### Films with (11-20) faces: surface energy and mean nearest-neighbour distance

Consider 14 films with (11-20) faces. For each of them, surface energy and mean nearest-neighbour distance were calculated with rigid-ion Morse, using LAMMPS, and the results are collected in the table.

```
crystal          crystal structure    film  surface energy (J/m²)  mean nearest-neighbour distance (Å)
ZnSiO3(11-20)                  R3m   7.8 Å                   0.39                                 1.73
TiZnO3(11-20)                  R3c   5.1 Å                   1.64                                 1.87
ScZnAlO4(11-20)                R3m   8.0 Å                   1.68                                 1.89
MgTiO3(11-20)                  R3c   7.6 Å                   1.82                                 1.90
CuScO2(11-20)                 R-3m   6.4 Å                   1.13                                 1.91
MgO(11-20)                wurtzite   5.0 Å                   1.28                                 1.95
Mg3ZnO4(11-20)                P3m1   8.2 Å                   1.25                                 1.95
ZnSnO3(11-20)                  R3c  10.7 Å                   1.98                                 1.98
MgNiO2(11-20)                 R-3m   6.0 Å                   2.02                                 2.02
Mg2ZnO3(11-20)               P-3m1   7.5 Å                   1.99                                 2.04
CaSnO3(11-20)                  R-3  11.0 Å                   1.68                                 2.05
CaZnO2(11-20)                 R-3m   4.8 Å                   1.41                                 2.16
SrCaO2(11-20)                P-6m2   8.5 Å                   1.14                                 2.37
SrCa3O4(11-20)                R-3m   5.2 Å                   1.33                                 2.38
```

Plotted against each other, surface energy and mean nearest-neighbour distance would show no clear trend in this table. Of all entries, MgNiO2(11-20) shows the highest surface energy (2.02 J/m²), while ZnSiO3(11-20) shows the lowest (0.39 J/m²). For CuScO2(11-20) the surface energy is 1.13 J/m², for SrCaO2(11-20) it is 1.14 J/m², nearly equal. Their mean nearest-neighbour distance, however, is 1.91 Å and 2.37 Å respectively.